Calculated band gaps of crystals that contain sulfur

For 9 crystals that contain sulfur, the band gaps were calculated with r2SCAN using VASP 6.6.1. The results are collected in the following table. The geometries were not relaxed in these calculations but taken from an earlier relaxation with PBEsol. Unlike the other columns, the mean atomic mass is not obtained from the calculations but from the composition.

| crystal | band gap (eV) | mean atomic mass (u) |
|---|---|---|
| IrS2 (Pa-3) | 0.00 | 85.4 |
| Cd6TeSeS4 (P3m1) | 0.18 | 84.1 |
| TiSnS4 (Pc) | 0.16 | 49.1 |
| Au2S (Pn-3m) | 2.43 | 142.0 |
| Y8Bi3SbS6 (P-6m2) | 0.00 | 91.8 |
| SnS (NiAs type) | 0.00 | 75.4 |
| SnS (Pnma) | 0.73 | 75.4 |
| LiBeAgS2 (I-4m2) | 2.17 | 37.6 |
| FeMo4S8 (F-43m) | 0.00 | 53.5 |

No clear relation between the band gap and the mean atomic mass is apparent in this table.